Calculated basal-plane Drude plasma energy and elastic constant C11: crystals of two elements

The table below lists the basal-plane Drude plasma energy and elastic constant C11 of 8 crystals of two elements, calculated with PBEsol in VASP.

```
crystal  structure  basal-plane Drude plasma energy (eV)  C11 (GPa)
Sr2N          R-3m                                  3.01         75
Ti2Cd       I4/mmm                                  3.50        210
InNi3       I4/mmm                                  3.92        232
Pt4Mo         I4/m                                  4.03        449
MnPt        P4/mmm                                  5.38        267
NiCu          R-3m                                  5.80        345
FePd3       P4/mmm                                  7.13        340
NiMo        P4/mmm                                  7.43        459
```

In most cases, the crystals whose elastic constant C11 is higher are also those whose basal-plane Drude plasma energy is higher. Pt4Mo and FePd3 go against this tendency. The elastic constant C11 is 449 GPa for Pt4Mo and 340 GPa for FePd3, so it is higher for Pt4Mo, but the basal-plane Drude plasma energy of Pt4Mo is lower: 4.03 eV compared with 7.13 eV. With 7.43 eV, the basal-plane Drude plasma energy of NiMo is the highest in this table. The basal-plane Drude plasma energy of Sr2N, 3.01 eV, is the lowest.